Listed below are 15 point defects in crystals that contain carbon with their gap between filled and empty levels and defect formation energy, as obtained from PBE calculations in CP2K 2026.2.

```
crystal,crystal structure,defect,gap between filled and empty levels (eV),defect formation energy (eV)
Si5PbC6,P3m1,"Pb-on-Si antisite (site 5 of 5), cell of 36 atoms",0.323,4.182
Al6C3N2,R-3m,"N-on-Al antisite (next to 1 C and 3 N), cell of 33 atoms",0.889,5.223
Si3SnC4,R3m,"O interstitial, cell of 33 atoms",0.226,0.400
Si3Pb2C5,C2,"C vacancy (site 2 of 3), cell of 29 atoms",0.134,1.009
SiC,I-4m2,"Si vacancy, +1% biaxial strain in the (001) plane, cell of 31 atoms",0.000,7.544
SiC2,P3m1,"Si-on-C antisite (site 3 of 4), −1.2% biaxial strain in the (0001) plane, cell of 24 atoms",0.000,6.540
Si3Ge3SnC,R3m,"Cu interstitial, cell of 33 atoms",0.000,0.380
In2CS,R3m,"C vacancy, cell of 27 atoms",0.000,-0.867
Si5SnC6,P31m,"C vacancy (site 2 of 3), cell of 35 atoms",0.000,3.531
SiSnC2,P3m1,"Si vacancy (site 1 of 2), cell of 31 atoms",0.018,6.487
MgPbC2N4,C2/m,"C vacancy, cell of 31 atoms",0.000,2.286
Si2SnC3,P3m1,"C-on-Si antisite (site 2 of 2), cell of 24 atoms",0.816,4.723
TiSiC2,R3m,"C interstitial, cell of 29 atoms",0.057,2.715
Si3GeC2,C2,"Si vacancy (next to 3 C and 1 Ge), cell of 35 atoms",0.117,0.919
GeC,zinc blende,"Li interstitial, cell of 55 atoms",0.000,2.034
```

The data give no consistent trend of gap between filled and empty levels with defect formation energy.